Comparing crystals of space group I4/mmm that contain sulfur by density and mean nearest-neighbour distance

Using SIESTA 5.4.2 and PBE, we calculated the density and mean nearest-neighbour distance for 8 crystals of space group I4/mmm that contain sulfur, and the table shows the results. The average atomic mass comes from the chemical formula rather than from the calculations.

| crystal | density (g/cm³) | mean nearest-neighbour distance (Å) | mean atomic mass (u) |
|---|---|---|---|
| BaAu2S2 | 8.577 | 2.86 | 119.08 |
| BaAg2S2 | 5.928 | 2.84 | 83.44 |
| Sr2IrS2O2 | 6.090 | 2.38 | 66.23 |
| BaCu2S2 | 5.558 | 2.60 | 65.71 |
| Ga3SbS4 | 4.566 | 2.73 | 57.40 |
| SrMg2Sn2S5 | 3.770 | 2.67 | 53.40 |
| CaMg2Sn2S5 | 3.591 | 2.69 | 48.64 |
| Mg4CuS5 | 3.041 | 2.55 | 32.11 |

There is a clear tendency here for a higher mean atomic mass to come with a higher density. The trend does not hold for BaAg2S2 and Sr2IrS2O2. With 83.44 u against 66.23 u, BaAg2S2 is the one whose mean atomic mass is higher, but its density is lower (5.928 g/cm³ against 6.090 g/cm³).

A handy rule links these quantities. Density equals the mean atomic mass over the volume per atom, and if the mass is in u and the volume in Å³, a factor of 1.6605 converts the result to g/cm³. Split the table in two. The 3 crystals that contain magnesium average 3.467 g/cm³ in density, the others 6.144 g/cm³.